The table below gives the Fermi velocity and Young's modulus of 15 crystals of three elements, all calculated with r2SCAN in the unnamed plane-wave code.

| crystal | structure | mean Fermi velocity (×10⁵ m/s) | Young's modulus (GPa) |
|---|---|---|---|
| VCoSi2 | Pmmm | 2.4 | 108.0 |
| TiWC2 | Pmm2 | 2.8 | 348.4 |
| AlGaCo2 | Heusler | 2.9 | 276.5 |
| VWC2 | Pmm2 | 2.9 | 492.0 |
| TiAlPt2 | P4mm | 3.5 | 143.0 |
| Ni2SeS | P-6m2 | 3.6 | 35.3 |
| InFeCo2 | Heusler | 3.6 | 194.5 |
| TiAl2Rh | P-6m2 | 3.6 | 196.7 |
| Ti2AlGa | Pmmm | 3.7 | 200.2 |
| NbVMo | I4mm | 4.4 | 67.8 |
| AlGaRu2 | Heusler | 5.2 | 290.0 |
| TaCrC2 | P4/mmm | 6.0 | 491.2 |
| TiMoC2 | P4/mmm | 6.4 | 536.5 |
| InAuSb2 | P-4m2 | 7.0 | 23.1 |
| LiIn2Rh | Heusler | 9.5 | 110.3 |

In this table the highest Young's modulus belongs to TiMoC2 (536.5 GPa) and the lowest to InAuSb2 (23.1 GPa). The values give no sign of a systematic link between the Young's modulus and the Fermi velocity. Close agreement in Young's modulus between VWC2 and TaCrC2 (492.0 GPa against 491.2 GPa) is not matched in Fermi velocity, where the values are 2.9 ×10⁵ m/s and 6.0 ×10⁵ m/s.